We calculated the maximum zone-centre phonon frequency without LO shift and minimum optical phonon frequency of 9 crystals of four elements with SevenNet-l3i5, running SevenNet 0.13.0, and the values are set out in the table below.

```
crystal	max. phonon at Γ, no LO shift (cm⁻¹)	min. optical phonon at Γ (cm⁻¹)
SnPbSeO2 (P4/mmm)	495.6	-157.1
InAg2BS4 (I-4)	555.5	29.9
TaWCN (Pmm2)	592.7	80.8
TiVPb2O6 (P4/mmm)	632.4	-189.8
Ba3HfPb2O9 (P4/mmm)	657.9	48.3
Na2AlGaO4 (P-3m1)	669.6	-153.5
LuScAl2O6 (P-6m2)	800.7	-170.4
HfMo2CN2 (I4/mmm)	862.4	-244.2
YScSi2O7 (C2)	1026.8	122.0
```

No clear relation between the maximum zone-centre phonon frequency without LO shift and the minimum optical phonon frequency appeared in this table. The minimum optical phonon frequency ranged from −244.2 cm⁻¹ for HfMo2CN2 to 122.0 cm⁻¹ for YScSi2O7. The phonon frequencies were listed with imaginary modes given as negative numbers. Any such mode meant that the structure, as built, was not stable. Not all of these crystals were necessarily possible to make. The calculations did not decide this, and some existed only on paper.